## Computed mean nearest-neighbour distance, surface energy, minimum direct gap and electron affinity for a set of films that contain boron

Using Quantum ESPRESSO at the PBEsol level, we have calculated the mean nearest-neighbour distance, surface energy, minimum direct gap and electron affinity of 12 films that contain boron. The results are collected in the table below.

```
crystal          crystal structure    film  mean nearest-neighbour distance (Å)  surface energy (J/m²)  minimum direct gap (eV)  electron affinity (eV)
GaBSO2(010)                   Ima2   9.0 Å                               1.6505                    0.5                      1.3                     5.2
LaBO3(010)                    Pnma  10.2 Å                               1.5712                    1.3                      3.7                     2.6
B4PN3(010)                      Cm   5.4 Å                               1.4848                   -0.5                      2.5                     3.2
B2PN(11-20)                   P3m1   5.8 Å                               1.5680                   -0.2                      1.0                     4.5
InBP2(11-20)                   R3m   3.6 Å                               2.0358                    0.3                      1.2                     4.2
GaBN2(11-20)                   R3m   4.3 Å                               1.5870                    1.4                      0.7                     4.3
AlGa2B3N6(010)                  Cm   4.3 Å                               1.5809                    1.5                      0.6                     4.4
VBS4(100)                      I-4   5.1 Å                               1.9797                    0.0                      0.4                     5.4
AlBN2(010)                      Cm   8.2 Å                               1.5659                    1.5                      2.1                     2.7
B3Sb2As(100)                  Imm2   7.2 Å                               2.1012                    1.4                      0.4                     4.7
Al2B3As5(11-20)                R3m   3.6 Å                               2.0682                    0.6                      1.5                     4.0
GaBP2(11-20)                  P3m1   3.5 Å                               1.9720                    0.6                      1.3                     4.4
```

The electron affinity and the minimum direct gap broadly move in opposite directions: where the former is larger, the latter is usually smaller. Comparing GaBSO2(010) with GaBN2(11-20) illustrates a departure from the trend. With an electron affinity of 5.2 eV against 4.3 eV, GaBSO2(010) might be expected to follow the pattern, yet its minimum direct gap of 1.3 eV is larger than the 0.7 eV found for GaBN2(11-20).